### Crystals of four elements compared by maximum zone-centre phonon frequency without LO shift, minimum optical phonon frequency and mean nearest-neighbour distance

Using PBE in VASP, we obtained the maximum zone-centre phonon frequency without LO shift, minimum optical phonon frequency and mean nearest-neighbour distance of 6 crystals of four elements. The table shows them.

| crystal | structure | max. phonon at Γ, no LO shift (cm⁻¹) | min. optical phonon at Γ (cm⁻¹) | mean nearest-neighbour distance (Å) |
|---|---|---|---|---|
| Zn5Te2SeS2 | Imm2 | 280.67 | 41.5 | 2.49 |
| NbAlCd2S6 | R3 | 384.38 | 41.7 | 2.41 |
| YCuSO | Pmm2 | 455.13 | 75.1 | 2.20 |
| HgSnCO | R3m | 564.84 | 37.3 | 2.11 |
| CsLiTa2O6 | Amm2 | 823.59 | -181.4 | 2.02 |
| SiSnN2O | Cc | 930.81 | 114.3 | 1.75 |

The two orders are fully reversed. The ranking by mean nearest-neighbour distance is the ranking by maximum zone-centre phonon frequency without LO shift read backwards. The mean nearest-neighbour distance ranges from 1.75 Å for SiSnN2O to 2.49 Å for Zn5Te2SeS2. In the phonon table, a negative frequency represents an imaginary one. An imaginary frequency implies that the structure is unstable in this form. Calculations of this kind cannot confirm that each crystal can be made. Some of them exist only on paper.